Listed below are the minimum direct gap, volume per atom, formation energy and density of 7 crystals that contain phosphorus, as calculated using LDA and the SIESTA code.

```
crystal           minimum direct gap (eV)  volume per atom (Å³)  formation energy (eV/atom)  density (g/cm³)
Ga4As3P (Amm2)                       0.76                 21.85                      -0.344              5.1
Ga5As3P2 (Cm)                        0.93                 21.35                      -0.352              4.9
MgSiP2 (Pna2_1)                      1.77                 20.57                      -0.409              2.3
Al2GaAs2P (P3m1)                     1.44                 21.78                      -0.469              3.9
Al3As2P (I-4m2)                      1.74                 21.72                      -0.533              3.3
Li3PS4 (I-42m)                       2.67                 18.50                      -1.051              2.0
SrCaPI (Pmm2)                        1.10                 39.40                      -1.283              3.0
```

In general, a larger volume per atom is accompanied by a smaller minimum direct gap. An exception is Al2GaAs2P: its volume per atom (21.78 Å³) is larger than that of Ga5As3P2 (21.35 Å³), yet its minimum direct gap (1.44 eV) is larger than that of Ga5As3P2 (0.93 eV). The volume per atom is largest for SrCaPI (39.40 Å³) and smallest for Li3PS4 (18.50 Å³). The densities given here may be slightly high, since LDA usually gives volumes somewhat smaller than measured.